### Computed maximum atomic spin moment, maximum gap near the Fermi level and change in volume per atom of selected point defects in crystals that contain oxygen

This entry collects calculated values of the maximum atomic spin moment, maximum gap near the Fermi level and change in volume per atom for 7 point defects in crystals that contain oxygen. All calculations were carried out in VASP 6.6.1 at the TPSS level.

| crystal | crystal structure | defect | max. spin moment of an atom (μB) | max. gap near the Fermi level (eV) | change in volume (%) |
|---|---|---|---|---|---|
| Al2SiO5 | Pnnm | Sn-doped, cell of 32 atoms | 0.35 | 2.90 | 7.326 |
| Hf2TiVO8 | Pm | In-doped, cell of 24 atoms | 0.80 | 2.11 | -0.552 |
| Si2GeSnO8 | Immm | Ta-doped, cell of 48 atoms | 0.58 | 2.32 | 0.260 |
| Ta2O5 | Cmmm | 25% Mo | 0.75 | 1.24 | -0.630 |
| SrCu2O2 | I4_1/amd | 25% N | 0.27 | 1.16 | 0.857 |
| LuScTi2O7 | C2 | 25% V | 0.87 | 2.40 | -0.678 |
| HfO2 | I4_1/amd | Sc-doped, cell of 30 atoms | 0.08 | 4.49 | 0.200 |

Crystals with a larger maximum atomic spin moment tend, on the whole, to have a smaller change in volume per atom. An exception is Sn-doped Al2SiO5 compared with Sc-doped HfO2: its maximum atomic spin moment is larger, 0.35 μB against 0.08 μB, yet its change in volume per atom, 7.326 %, is larger than the 0.200 % of Sc-doped HfO2. Of all entries, the change in volume per atom is largest for Sn-doped Al2SiO5 and smallest for LuScTi2O7 with 25% V, the values being 7.326 % and -0.678 % respectively.